# Maximum atomic spin moment and formation energy of crystals of space group P4/mmm from calculation

The following table gives calculated values of maximum atomic spin moment and formation energy for 10 crystals of space group P4/mmm. The calculations were carried out in VASP at the PBEsol level.

| crystal | max. spin moment of an atom (μB) | formation energy (eV/atom) |
|---|---|---|
| Al6Co3PtRu2 | 0.2 | -0.681 |
| Sr2FeNiO6 | 2.6 | -1.879 |
| VMoN2 | 0.3 | -0.703 |
| MnNi6Sn | 3.1 | -0.143 |
| MnAl2Ni3 | 3.4 | -0.445 |
| NbZn2Fe | 2.4 | 0.002 |
| Ca2VMnO6 | 2.6 | -2.626 |
| SrNdV2O5 | 3.0 | -2.771 |
| Sr2TiMnO6 | 2.6 | -2.828 |
| TaCrN2 | 2.3 | -0.875 |

The formation energy of NbZn2Fe, 0.002 eV/atom, is the highest in the set, whereas that of Sr2TiMnO6, -2.828 eV/atom, is the lowest. No evident connection between the formation energy and the maximum atomic spin moment can be read from the table. If only the 4 crystals that contain oxygen are considered, the average formation energy is -2.526 eV/atom, whereas the other crystals give an average of -0.474 eV/atom.